We collect here the energy above the bulk, effective hole mass, effective electron mass and band gap of 6 single layers. rev-vdW-DF2 calculations in Quantum ESPRESSO provide every value.

\begin{tabular}{lrrrr}
\hline
crystal & energy above the bulk (J/m²) & hole mass (mₑ) & electron mass (mₑ) & band gap (eV) \\
\hline
In2BrCl & 0.30 & 0.600 & 0.3 & 2.431 \\
LiSbO2 & 0.19 & 0.730 & 0.3 & 1.662 \\
HfPtSe2S2 & 0.34 & 0.322 & 0.4 & 0.519 \\
GeP & 0.40 & 0.505 & 0.3 & 1.600 \\
PtSn2S6 & 0.30 & 0.506 & 0.8 & 1.417 \\
AlTlBr4 & 0.22 & 0.637 & 0.6 & 2.671 \\
\hline
\end{tabular}

The effective hole mass and the band gap mostly rise together in this table. LiSbO2 and In2BrCl run against this trend: LiSbO2 has the larger effective hole mass (0.730 mₑ against 0.600 mₑ), yet its band gap is smaller, 1.662 eV against 2.431 eV. HfPtSe2S2 has the smallest band gap of the set and AlTlBr4 the largest, with 0.519 eV and 2.671 eV.